CP2K was used to calculate the ionisation energy, band gap and electron affinity of 11 films that contain cadmium with PBE, and the results were entered in the table.

| crystal | crystal structure | film | ionisation energy (eV) | band gap (eV) | electron affinity (eV) |
|---|---|---|---|---|---|
| Zn2CdO3(010) | Imm2 | 20.4 Å | 6.1 | 0.5 | 5.57 |
| HgCdSe2(11-20) | – | 9 Å, Se at the surface | 5.6 | 1.1 | 4.57 |
| MgCd2O3(11-20) | P3m1 | 7.0 Å | 5.6 | 1.1 | 4.47 |
| CdHg4S5(100) | I-4m2 | 4.2 Å | 5.7 | 1.4 | 4.32 |
| CdHgTeSe(11-20) | – | 9 Å, Te at the surface | 5.3 | 1.2 | 4.12 |
| ZnCdSeS(11-20) | R3m | 6.1 Å | 5.8 | 1.8 | 4.03 |
| Mg3Zn2Cd3O8(100) | – | 8 Å, Cd at the surface | 4.6 | 0.7 | 3.90 |
| ZnCd3Te2Se2(11-20) | P3m1 | 8.9 Å | 5.5 | 1.6 | 3.90 |
| Mg2ZnCdO4(110) | P4mm | 11.1 Å | 4.8 | 0.9 | 3.86 |
| Cd2AgAuSb2(11-20) | R3m | 4.7 Å | 4.9 | 1.3 | 3.58 |
| Cs2CdF4(001) | I4/mmm | 14.9 Å | 5.5 | 4.0 | 1.53 |

The crystals with the higher ionisation energy generally also had the larger electron affinity. Compared with Mg3Zn2Cd3O8(100), Cs2CdF4(001) had a higher ionisation energy, 5.5 eV against 4.6 eV, but a smaller electron affinity, 1.53 eV against 3.90 eV, contrary to the tendency. No crystal in the table exceeded Zn2CdO3(010) in electron affinity, which came to 5.57 eV, and none fell below Cs2CdF4(001), at 1.53 eV.